Here we look at 12 crystals that contain beryllium. Their density and volume per atom were calculated with PBE in VASP and are given in the table.

| crystal | structure | density (g/cm³) | volume per atom (Å³) |
|---|---|---|---|
| BeTe5 | P-3m1 | 4.482 | 39.95 |
| Be2Sb | I4/mmm | 4.686 | 16.51 |
| Zn4BeO | P6/mmm | 5.632 | 14.08 |
| BeGa3 | P4/mmm | 5.581 | 16.23 |
| K2Be | I4/mmm | 1.085 | 44.47 |
| Mg2BeS3 | Cmmm | 2.387 | 17.83 |
| Be4TeSe3 | R3m | 4.434 | 18.75 |
| BeSiSb2 | P-4m2 | 4.592 | 25.37 |
| BeTe | WC type | 5.530 | 20.51 |
| Be6S | P6/mmm | 1.653 | 12.36 |
| Be2Si | Immm | 2.076 | 12.30 |
| Be2Cd | Immm | 5.515 | 13.09 |

In this table the density and the volume per atom are not related in any clear way. Density is the mean atomic mass divided by the volume per atom. With the mass in u and the volume in Å³, multiplying the ratio by 1.6605 gives the density in g/cm³.

The density is almost identical for BeTe5 and Be4TeSe3, 4.482 g/cm³ against 4.434 g/cm³, yet their volumes per atom differ clearly, 39.95 Å³ against 18.75 Å³. The highest density belongs to Zn4BeO (5.632 g/cm³). The lowest density belongs to K2Be (1.085 g/cm³).